Calculations with LDA in GPAW gave the band gaps of 8 crystals that contain oxygen, which are collected in this table. The crystal structures had been relaxed with r2SCAN before these calculations. The mean atomic mass was obtained from the formula of each crystal, not from the calculations.

```
crystal    structure  mean atomic mass (u)  band gap (eV)
SiGeO4          Pnc2                    27            3.3
KCdGeO3F       P-6m2                    42            0.8
Hf3SnO8        P-43m                    65            3.9
SrHfSi3O9      P-6c2                    35            4.6
ZrTi3O8         Immm                    30            1.9
Mg2ScPO2      I4/mmm                    26            0.0
SiGeSnO6          P2                    35            2.8
SrPbO3        I4/mcm                    69            0.3
```

Of the crystals in the table, SrHfSi3O9 had the largest band gap, at 4.6 eV, and Mg2ScPO2 the smallest, at 0.0 eV. No clear relation between the band gap and the mean atomic mass was seen in this table. A mean band gap of 3.6 eV was found for the 3 crystals that contain silicon, compared with 1.4 eV for the remaining ones.

As is usual for LDA, the calculated band gaps tend to fall below measured values.